This data set lists the maximum atomic spin moment, distance to the site's neighbours and change in volume per atom of 7 point defects in crystals that contain manganese, all calculated with LDA in VASP.

| crystal | crystal structure | defect | max. spin moment of an atom (μB) | mean distance to neighbours (Å) | change in volume (%) |
|---|---|---|---|---|---|
| Mn2CrGaN | Pmm2 | 25% Ti | 0.95 | 1.9907 | 1.83 |
| MnCr2O4 | I4_1md | Pd-doped, cell of 28 atoms | 3.96 | 2.1351 | 1.05 |
| Sr2TiMnO6 | Fm-3m | F-doped, cell of 40 atoms | 2.39 | 2.0045 | 0.37 |
| Mn2AlAg | P4/mmm | 12.5% Cu | 2.73 | 2.6642 | 0.17 |
| TaMnAlRu | F-43m | 12.5% Cu | 0.30 | 2.6380 | 0.17 |
| MnCo2Si | Heusler | 12.5% Fe | 2.73 | 2.3796 | -0.34 |
| MnTe2 | Pa-3 | As-doped, cell of 24 atoms | 1.61 | 2.4788 | -0.99 |

Of all entries, Mn2CrGaN with 25% Ti has the largest change in volume per atom, at 1.83 %, while As-doped MnTe2 has the smallest change in volume per atom, at -0.99 %. The changes in volume per atom and distances to the site's neighbours in the table broadly move in opposite directions, so that a crystal with a larger change in volume per atom usually has a smaller distance to the site's neighbours. An example that runs the other way is Mn2AlAg with 12.5% Cu, whose change in volume per atom of 0.17 % is larger than the -0.99 % of As-doped MnTe2, while its distance to the site's neighbours, 2.6642 Å, is larger than the 2.4788 Å found for As-doped MnTe2.